The table below lists the surface energy, mean nearest-neighbour distance, electron affinity and ionisation energy of 11 films with (11-20) faces that contain antimony, all of which I calculated with PBEsol in VASP 6.6.1.

| crystal | crystal structure | film | surface energy (J/m²) | mean nearest-neighbour distance (Å) | electron affinity (eV) | ionisation energy (eV) |
|---|---|---|---|---|---|---|
| Na2LiSbO4(11-20) | P-6m2 | 3.6 Å | 0.3 | 1.99 | 4.170 | 4.271 |
| AlGaBSb3(11-20) | P3m1 | 4.1 Å | 0.5 | 2.41 | 3.878 | 5.089 |
| AlGaSbP(11-20) | R3m | 6.1 Å | 0.7 | 2.42 | 5.014 | 5.048 |
| AlInSbP(11-20) | R3m | 6.3 Å | 0.5 | 2.50 | 4.898 | 5.005 |
| Al3Ga2Sb2As3(11-20) | R3m | 6.2 Å | 0.7 | 2.51 | 4.966 | 5.052 |
| LuScNi2Sb2(11-20) | R3m | 8.6 Å | 1.6 | 2.54 | 3.727 | 3.781 |
| Al2InSb3(11-20) | P3m1 | 6.7 Å | 0.6 | 2.69 | 4.815 | 4.837 |
| SrCd2SbP(11-20) | P3m1 | 9.0 Å | 0.6 | 2.74 | 3.562 | 4.072 |
| In5BiSb4(11-20) | R3m | 7.0 Å | 0.4 | 2.83 | 4.422 | 4.509 |
| BiSb(11-20) | R3m | 8.9 Å | 0.4 | 2.98 | 4.242 | 4.362 |
| Na6BiSb(11-20) | P-6m2 | 13.4 Å | 0.4 | 3.08 | 3.509 | 3.552 |

At the top of the range for electron affinity is AlGaSbP(11-20) with 5.014 eV, and at the bottom is Na6BiSb(11-20) with 3.509 eV. As far as I can see, the electron affinity tends to be larger where the ionisation energy is higher, with some exceptions. For AlGaBSb3(11-20) and Al2InSb3(11-20), the relation is reversed. The ionisation energy of AlGaBSb3(11-20) is higher (5.089 eV against 4.837 eV), but its electron affinity is smaller (3.878 eV against 4.815 eV).